## Point defects in crystals that contain barium: maximum atomic spin moment and maximum gap near the Fermi level

We report the maximum atomic spin moment and maximum gap near the Fermi level of 6 point defects in crystals that contain barium, calculated at the LDA level with VASP 6.6.1. The structures used here come from relaxations with PBE.

```
crystal       crystal structure                                      defect  max. spin moment of an atom (μB)  max. gap near the Fermi level (eV)
BaO2                     I4/mmm                                      10% Cl                             0.411                                 1.9
BaSr2Ti3O9                P-3m1                   V-doped, cell of 45 atoms                             0.595                                 1.4
Ba2ZrO4                  I4/mmm                Ba vacancy, cell of 34 atoms                             0.199                                 3.2
BaTiO3                 P6_3/mmc                  Fe-doped, cell of 30 atoms                             1.716                                 0.6
BaSr2P2O8                  R-3m                Sr vacancy, cell of 25 atoms                             0.242                                 5.0
Ba2Sr2RuMoO8               Amm2  Ba vacancy (site 1 of 2), cell of 27 atoms                             0.780                                 0.4
```

The data show a tendency for maximum gap near the Fermi level to be smaller where maximum atomic spin moment is larger. An exception is Fe-doped BaTiO3, whose maximum atomic spin moment of 1.716 μB exceeds that of the Ba vacancy in Ba2Sr2RuMoO8 (0.780 μB), yet whose maximum gap near the Fermi level (0.6 eV) is larger than that of the Ba vacancy in Ba2Sr2RuMoO8 (0.4 eV). Among all entries, the Sr vacancy in BaSr2P2O8 has the largest maximum gap near the Fermi level at 5.0 eV, while the Ba vacancy in Ba2Sr2RuMoO8 has the smallest at 0.4 eV.